### Electron affinity and band gap computed for a set of films with (11-20) faces that contain phosphorus

For 13 films with (11-20) faces that contain phosphorus, the electron affinity and band gap were calculated with PBEsol in SIESTA and are given in the table.

```
crystal	crystal structure	film	electron affinity (eV)	band gap (eV)
CaIn2P2(11-20)	P6_3/mmc	4.0 Å	3.29	0.665
AlGa4P5(11-20)	R3m	5.8 Å	5.06	0.332
GaIn4As4P(11-20)	R3m	6.3 Å	4.56	0.430
Al5Sb3P2(11-20)	–	11 Å, P at the surface	3.95	1.316
Al2AsP(11-20)	R3m	9.9 Å	4.60	0.750
TlSbPBr(11-20)	R3m	7.9 Å	3.06	1.061
Al4SbP3(11-20)	R3m	4.0 Å	3.67	1.911
In4As2PN(11-20)	R3m	10.2 Å	4.50	0.446
In2SbP(11-20)	P3m1	8.7 Å	3.67	1.200
GaInP2(11-20)	P3m1	8.0 Å	3.67	1.649
AlGaSbP(11-20)	P3m1	16.4 Å	4.02	0.434
K2Be2AsP(11-20)	P-6m2	3.8 Å	1.33	1.858
GaIn2P3(11-20)	P3m1	8.1 Å	3.88	1.285
```

Of all entries, AlGa4P5(11-20) has the largest electron affinity (5.06 eV) and K2Be2AsP(11-20) the smallest electron affinity (1.33 eV). In general, the electron affinity is smaller where the band gap is larger. An exception appears when Al5Sb3P2(11-20) is compared with CaIn2P2(11-20). With a band gap of 1.316 eV against 0.665 eV, Al5Sb3P2(11-20) has the larger band gap, while its electron affinity (3.95 eV) is larger than that of CaIn2P2(11-20) (3.29 eV). A similar exception appears for Al2AsP(11-20) relative to AlGaSbP(11-20). Its band gap is larger (0.750 eV against 0.434 eV), while its electron affinity is larger (4.60 eV against 4.02 eV).